The lattice parameter c and elastic constant C12 given here for 17 crystals of space group R3c that contain oxygen were calculated, with PET-OMat-S as the method and UPET as the code.

```
crystal	c (Å)	C12 (GPa)
RuBiO3	12.722	173
TiAlO3	13.315	172
ScAlO3	13.323	164
VRuO3	14.339	898
MnSnO3	14.286	122
TiIrO3	15.313	199
ZrMnO3	14.604	135
TiInO3	13.781	94
MgSiO3	12.529	147
LiNbO3	14.141	59
MnPtO3	13.811	151
TiRuO3	14.629	260
MnGeO3	13.202	139
NaNbO3	14.036	65
MgTiO3	13.926	112
ZnSiO3	12.507	177
CrInO3	14.038	130
```

We see no clear connection between the lattice parameter c and the elastic constant C12 among these crystals. The lattice parameter c barely separates VRuO3 and MnSnO3, at 14.339 Å and 14.286 Å. The elastic constant C12 does: 898 GPa against 122 GPa. Of all entries, TiIrO3 has the largest lattice parameter c (15.313 Å), while ZnSiO3 has the smallest (12.507 Å).